# Crystals that contain zirconium: computed band gaps

The table below covers 9 crystals that contain zirconium. Its columns give the band gaps. None of these values was measured. They come from PW91 calculations in PySCF. The structures used here come from an earlier relaxation with PBEsol. Unlike the other columns, the mean atomic mass depends only on the formula.

| crystal | structure | band gap (eV) | mean atomic mass (u) |
|---|---|---|---|
| Sr2ZrHfO6 | P4/mmm | 3.467 | 54.1 |
| Li2ZrN2 | P-3m1 | 1.774 | 26.6 |
| ZrTi2Pb3O9 | P4/mmm | 1.629 | 63.5 |
| ZrS2 | P4_2/nmc | 0.774 | 51.8 |
| ZrNiSn | half-Heusler | 0.564 | 89.5 |
| ZrSe2 | P4_2/nmc | 0.401 | 83.1 |
| Zr2CN | R-3m | 0.000 | 52.1 |
| Zr2CN | P3m1 | 0.000 | 52.1 |
| Zr2CN | P-3m1 | 0.000 | 52.1 |

Knowing the band gap of a crystal in this table does not tell you much about its mean atomic mass. Among the crystals that contain carbon, 3 in all, the mean band gap is 0.000 eV. Among the others it is 1.435 eV.